Calculated gap between filled and empty levels and substitution energy for tellurium-doped crystals

For 16 tellurium-doped crystals, gap between filled and empty levels and substitution energy were calculated with r2SCAN+D3(BJ) in VASP 6.6.1, and the table gives the results.

```
crystal      crystal structure                      defect  gap between filled and empty levels (eV)  substitution energy (eV)
BiI                       C2/m  Te-doped, cell of 24 atoms                                     0.000                     1.193
Bi4Se3                    R-3m  Te-doped, cell of 28 atoms                                     0.000                     0.269
Zr2Hf3Se10               P-3m1  Te-doped, cell of 45 atoms                                     0.453                     0.925
HfSn2SeS5                 P3m1  Te-doped, cell of 36 atoms                                     0.468                     0.849
HfSnSe4                  P-3m1  Te-doped, cell of 24 atoms                                     0.472                     0.906
Bi2Se3                    R-3m  Te-doped, cell of 35 atoms                                     0.677                     0.563
HfSnSe3S                  P3m1  Te-doped, cell of 24 atoms                                     0.703                     0.768
WSeS                     P-6m2  Te-doped, cell of 48 atoms                                     0.795                     1.029
SnSeS                     P2/m  Te-doped, cell of 24 atoms                                     0.866                     0.622
W3MoSe8                  P-6m2  Te-doped, cell of 36 atoms                                     0.891                     0.902
HfSeS                   P2_1/m  Te-doped, cell of 24 atoms                                     0.908                     1.480
Ga3InSe4                  P3m1  Te-doped, cell of 32 atoms                                     1.080                     0.564
Al3Ga5Se4S4               P3m1  Te-doped, cell of 48 atoms                                     1.172                     1.346
InSbS                     C2/m  Te-doped, cell of 36 atoms                                     1.215                     0.670
Ga3Se2S                   P3m1  Te-doped, cell of 36 atoms                                     1.357                     0.753
GaS                       R-3m  Te-doped, cell of 52 atoms                                     1.995                     1.123
```

Te-doped W3MoSe8 and Te-doped HfSeS match in gap between filled and empty levels (0.891 eV against 0.908 eV) but not in substitution energy (0.902 eV against 1.480 eV). Knowing the gap between filled and empty levels of a crystal here says little about its substitution energy. Averaged over the 4 crystals that contain gallium, the gap between filled and empty levels is 1.401 eV, against 0.621 eV for the rest.

The defects carry no charge, and their energies assume exchange of atoms with the pure elements.